Each of the 7 crystals of two elements in the table was calculated with PET-OMAD-S in UPET, and the rows give the resulting Poisson's ratio, Young's modulus and linear thermal expansion coefficient at 300 K.

| crystal | structure | Poisson's ratio | Young's modulus (GPa) | linear thermal expansion at 300 K (×10⁻⁶/K) |
|---|---|---|---|---|
| IrMo | Pmma | 0.278 | 408.3 | 6.3 |
| ScTi | Pmma | 0.330 | 68.9 | 6.3 |
| Pt3Ru | Cu3Au type | 0.319 | 302.9 | 8.3 |
| NbNi3 | I4/mmm | 0.298 | 256.0 | 10.6 |
| Mg2Si | antifluorite | 0.186 | 97.2 | 13.5 |
| SrSi | Cmcm | 0.231 | 69.3 | 16.8 |
| NaCl | rock salt | 0.247 | 38.2 | 36.9 |

Of all crystals in the table, ScTi has the highest Poisson's ratio, at 0.330, and Mg2Si the lowest, at 0.186. Crystals with a larger linear thermal expansion coefficient at 300 K tend to have a lower Poisson's ratio. The linear thermal expansion coefficient at 300 K of NaCl is larger than that of Mg2Si, 36.9 ×10⁻⁶/K compared with 13.5 ×10⁻⁶/K, and still its Poisson's ratio is higher: 0.247 for NaCl, 0.186 for Mg2Si.